Here we compare 17 crystals that contain gallium in terms of their mean nearest-neighbour distances. The values were computed with LDA, using SIESTA. The mean atomic mass is included for reference. It comes from the formula, not from the calculations.

| crystal | mean atomic mass (u) | mean nearest-neighbour distance (Å) |
|---|---|---|
| Ga2B2PN3 (Pmm2) | 29.26 | 1.70 |
| Ga2PN (P-4m2) | 46.11 | 2.09 |
| Sc2GaN3 (P-3m1) | 33.61 | 2.17 |
| GaB2Sb3 (P3m1) | 76.10 | 2.34 |
| AlGa2SbP2 (P3m1) | 58.36 | 2.39 |
| AlGaIn3P5 (R3m) | 59.60 | 2.42 |
| Ga2SbP (I-42d) | 73.05 | 2.43 |
| Mg2GaAgSe4 (Pmn2_1) | 67.76 | 2.47 |
| Mg2GaNi3 (R-3m) | 49.07 | 2.48 |
| GaIn3As4 (R3m) | 89.23 | 2.56 |
| GaInBiAs (R3m) | 117.11 | 2.56 |
| GaIn3SbAs3 (Pmm2) | 95.09 | 2.60 |
| LiGaTe2 (I-42d) | 82.97 | 2.64 |
| GaIn2Te4 (P3m1) | 115.68 | 2.78 |
| SrGa2Ag3 (P6/mmm) | 91.78 | 2.78 |
| GaBiTeSe2 (R3m) | 112.85 | 2.79 |
| GaIn (CsCl type) | 92.27 | 3.04 |

Of the crystals in the table, GaIn has the largest mean nearest-neighbour distance, at 3.04 Å, and Ga2B2PN3 the smallest, at 1.70 Å. Crystals with a larger mean nearest-neighbour distance mostly show a higher mean atomic mass too, even if a few do not follow this pattern. A counterexample is provided by Mg2GaNi3 and GaB2Sb3. With a mean nearest-neighbour distance of 2.48 Å, Mg2GaNi3 lies above GaB2Sb3 at 2.34 Å, but its mean atomic mass, at 49.07 u, is lower than the 76.10 u found for GaB2Sb3. The same kind of deviation appears for SrGa2Ag3 relative to GaInBiAs. Here SrGa2Ag3 has the larger mean nearest-neighbour distance, 2.78 Å against 2.56 Å, and yet a mean atomic mass of 91.78 u, which is lower than the value of 117.11 u for GaInBiAs.